Below are 6 crystals of space group P-6m2. Their volume per atom, maximum atomic spin moment and degree of spin polarisation near the Fermi level were computed at the PBE level with VASP.

```
crystal,volume per atom (Å³),max. spin moment of an atom (μB),degree of spin polarisation (%)
MnBC,8.20,3.4,42.28
FeCo3,11.06,2.4,63.27
CsLuMn2O6,13.12,2.7,18.81
CsYMn2O6,13.24,2.7,18.73
InCo4Bi,14.78,1.4,66.32
Ru6GePb,15.18,0.5,6.42
```

A tendency appears when we sort by the volume per atom. As the volume per atom becomes larger, the maximum atomic spin moment mostly becomes smaller. An example against the trend is CsYMn2O6 compared with FeCo3. With 13.24 Å³ against 11.06 Å³, CsYMn2O6 has the larger volume per atom. Its maximum atomic spin moment, however, is larger: 2.7 μB against 2.4 μB. Split the table into two groups. The 3 crystals that contain manganese have a mean volume per atom of 11.52 Å³. The others have a mean of 13.67 Å³.